**Computed Fermi velocity and density of states near the Fermi level for a set of crystals of two elements**

The following table lists 7 crystals of two elements together with their Fermi velocity and density of states near the Fermi level, values that were obtained from WC calculations carried out in PySCF 2.15.1. The crystal structures used in these calculations had previously been relaxed with r2SCAN. The mean atomic mass requires no calculation, since it is fixed by the chemical formula alone.

```
crystal            mean Fermi velocity (×10⁵ m/s)  DOS within 0.2 eV of the Fermi level (states/eV per atom)  mean atomic mass (u)
Pd3Pt (P-6m2)                                2.52                                                       2.19                   129
Au3Pt (P-6m2)                                9.00                                                       0.38                   196
WN (wurtzite)                                3.94                                                       0.69                    99
WN (rock salt)                               8.39                                                       0.64                    99
BaSi2 (CdI2 type)                            6.04                                                       0.27                    64
IrRu (P-3m1)                                 5.19                                                       0.88                   147
PtGe2 (I4/mmm)                               6.78                                                       0.52                   113
```

Within this set, Au3Pt has the highest Fermi velocity, at 9.00 ×10⁵ m/s, whereas Pd3Pt has the lowest Fermi velocity, at 2.52 ×10⁵ m/s. On the whole, crystals with a higher Fermi velocity tend to have a lower density of states near the Fermi level, although the tendency is not without exceptions. An exception can be seen in WN (rock salt) compared with BaSi2, since WN (rock salt) has a higher Fermi velocity (8.39 ×10⁵ m/s as opposed to 6.04 ×10⁵ m/s) but a higher density of states near the Fermi level (0.64 states/eV per atom as opposed to 0.27 states/eV per atom).